This record gives calculated mean nearest-neighbour distances for 10 crystals of space group P4mm that contain phosphorus. The calculations were run in UPET 0.3.1 with PET-MAD-S 1.6. The mean atomic mass listed was obtained from the formula of each crystal.

| crystal | mean atomic mass (u) | mean nearest-neighbour distance (Å) |
|---|---|---|
| In3Au3P2N2 | 103 | 2.34 |
| BaSn2AsP | 96 | 2.83 |
| Sr2Pd4SbAs2P | 90 | 2.68 |
| Cs2Ca2AsP | 75 | 3.19 |
| Zr2Ge2PBr | 73 | 2.74 |
| Li2PbAsP | 65 | 2.60 |
| Rb2Na2PBr | 55 | 3.08 |
| Na2Mg2SbP | 41 | 2.81 |
| KTi2PC | 36 | 2.34 |
| NaLiFe2P2 | 34 | 2.39 |

The data showed no consistent trend between the mean atomic mass and the mean nearest-neighbour distance.